Below, 7 films with (11-20) faces are listed together with their density of states near the Fermi level and work function, which were obtained from AM05 calculations in SIESTA 5.4.2. The crystal structures had been relaxed with r2SCAN before these calculations were made.

| crystal | crystal structure | film | DOS within 0.2 eV of the Fermi level (states/eV per atom) | work function (eV) |
|---|---|---|---|---|
| TaAlSiC(11-20) | R3m | 7.6 Å | 0.205 | 3.9 |
| Ba2N(11-20) | R-3m | 7.9 Å | 0.305 | 0.3 |
| Al3CuPt(11-20) | P3m1 | 6.3 Å | 0.327 | 4.4 |
| Nb2CS(11-20) | P6_3/mmc | 4.9 Å | 0.516 | 3.8 |
| HfMoN2(11-20) | P-6m2 | 3.6 Å | 0.689 | 2.8 |
| ScCu2N2Cl(11-20) | P-6m2 | 4.8 Å | 0.769 | 4.5 |
| Ti2GaC(11-20) | P6_3/mmc | 4.6 Å | 0.773 | 3.2 |

No clear relation between the density of states near the Fermi level and the work function is seen in this table. The density of states near the Fermi level ranges from 0.205 states/eV per atom for TaAlSiC(11-20) to 0.773 states/eV per atom for Ti2GaC(11-20).